Computed Fermi velocity, mean nearest-neighbour distance and formation energy for a set of crystals that contain copper

For 7 crystals that contain copper, we report the Fermi velocity, mean nearest-neighbour distance and formation energy as obtained from calculations with PBE, run in Quantum ESPRESSO. The mean atomic mass in the table is not a result of the calculations but follows directly from the chemical formula.

```
crystal           mean Fermi velocity (×10⁵ m/s)  mean atomic mass (u)  mean nearest-neighbour distance (Å)  formation energy (eV/atom)
LiCuF2 (P4/mmm)                             2.03                    27                                2.065                     -1.7761
ZnCuO2 (P4/mmm)                             6.16                    40                                2.022                     -0.6320
Al2CuAu (P2/m)                              9.26                    79                                2.626                     -0.1988
AlCoNiCu (F-43m)                            2.24                    52                                2.478                     -0.1557
Li2Cu (R3m)                                 8.29                    26                                2.656                      0.0249
NiCuIrRu (Pmm2)                             3.00                   104                                2.569                      0.0738
In2CuSn (P3m1)                              8.78                   103                                2.879                      0.1070
```

Of all entries, In2CuSn has the largest mean nearest-neighbour distance, at 2.879 Å, while ZnCuO2 has the smallest mean nearest-neighbour distance, at 2.022 Å. As a rule, though not without exceptions, the crystals whose mean nearest-neighbour distance is larger are also those whose formation energy is higher. Set against ZnCuO2, LiCuF2 breaks the pattern: with 2.065 Å its mean nearest-neighbour distance is larger than the 2.022 Å of ZnCuO2, but with -1.7761 eV/atom its formation energy is lower than the -0.6320 eV/atom of ZnCuO2.